Computed shortest interatomic distance and volume per atom across crystals of space group Pm-3n

Below are 17 crystals of space group Pm-3n with their shortest interatomic distance and volume per atom, as calculated in the unnamed plane-wave code with PBEsol.

```
crystal	shortest distance (Å)	volume per atom (Å³)
Nb3Al	2.57	17.0
Mo3Ge	2.45	14.8
GaAs	2.47	28.4
V3Ga	2.36	13.2
ZnO	1.97	14.4
SiC	1.89	12.6
Si	2.43	14.4
Nb3Ga	2.56	16.8
InP	2.56	31.6
Nb3Ir	2.56	16.7
Mo3Ir	2.47	15.1
V3Ge	2.35	13.0
V3Si	2.33	12.6
SrB3C3	1.71	8.1
W	2.52	15.9
Ge	2.66	18.9
Cr3Ru	2.29	11.9
```

Of all crystals in the table, InP has the largest volume per atom (31.6 Å³) and SrB3C3 the smallest volume per atom (8.1 Å³). On the whole, the volume per atom and the shortest interatomic distance go up together: a larger volume per atom tends to come with a larger shortest interatomic distance. GaAs and Nb3Ir do not follow this. The volume per atom of GaAs is larger (28.4 Å³ versus 16.7 Å³), but its shortest interatomic distance of 2.47 Å is smaller than the 2.56 Å of Nb3Ir.